Change in volume per atom and maximum gap near the Fermi level for a set of point defects in crystals that contain silicon

The table lists the change in volume per atom and maximum gap near the Fermi level of 9 point defects in crystals that contain silicon, calculated with PBEsol in GPAW 26.7.0.

<table>
<tr><th>crystal</th><th>crystal structure</th><th>defect</th><th>change in volume (%)</th><th>max. gap near the Fermi level (eV)</th></tr>
<tr><td>Sr2Si</td><td>Pnma</td><td>12.5% P</td><td>-0.891</td><td>0.3</td></tr>
<tr><td>SiO2</td><td>I-4m2</td><td>20% Bi</td><td>10.637</td><td>3.8</td></tr>
<tr><td>SiGeO4</td><td>Cmmm</td><td>V-doped, cell of 24 atoms</td><td>2.776</td><td>0.7</td></tr>
<tr><td>SiGe2</td><td>I-4m2</td><td>Sn-doped, cell of 30 atoms</td><td>1.452</td><td>0.4</td></tr>
<tr><td>Si5Sn</td><td>I-4m2</td><td>Bi-doped, cell of 30 atoms</td><td>0.399</td><td>0.2</td></tr>
<tr><td>Si</td><td>diamond</td><td>Sb-doped, cell of 54 atoms</td><td>0.809</td><td>0.5</td></tr>
<tr><td>SiGe</td><td>P3m1</td><td>4.17% Sb</td><td>1.143</td><td>0.3</td></tr>
<tr><td>Si7Ge</td><td>Cm</td><td>Co-doped, cell of 32 atoms</td><td>-1.517</td><td>0.2</td></tr>
<tr><td>SiC</td><td>P6_3mc</td><td>P-doped, cell of 32 atoms</td><td>3.744</td><td>1.0</td></tr>
</table>

As a rule, the crystals with the larger maximum gap near the Fermi level are also those whose change in volume per atom is larger. Sr2Si with 12.5% P and Bi-doped Si5Sn go against this tendency. The maximum gap near the Fermi level of Sr2Si with 12.5% P is larger (0.3 eV against 0.2 eV), while its change in volume per atom is smaller: -0.891 % against 0.399 %.